In GPAW, we ran LDA calculations on 8 crystals that contain sulfur. The table holds the resulting band gaps. Note the two steps: the structures were relaxed with PBE+D3(BJ), and the properties were calculated afterwards with a different method. The mean atomic mass in the table is not a result of the calculations. It follows directly from the chemical formula.

```
crystal	mean atomic mass (u)	band gap (eV)
NbW3S8 (Cmcm)	75.1	0.00
MoTeS (P6_3mc)	85.2	0.31
W4Se3S5 (P1)	94.4	0.82
Mo4SeS7 (Pm)	57.3	0.66
Re3SnSe2S6 (Pm)	85.6	0.00
Hf2MoS6 (C2/m)	71.7	0.00
TiSnS4 (P3m1)	49.1	0.30
Hf4SeS7 (P3m1)	84.8	0.29
```

The mean atomic mass does not follow the band gap in any clear way here. If you split the table into the 4 crystals that contain selenium and the rest, the mean band gap is 0.44 eV for the first group and 0.15 eV for the second. Keep in mind that LDA usually gives band gaps that are smaller than measured.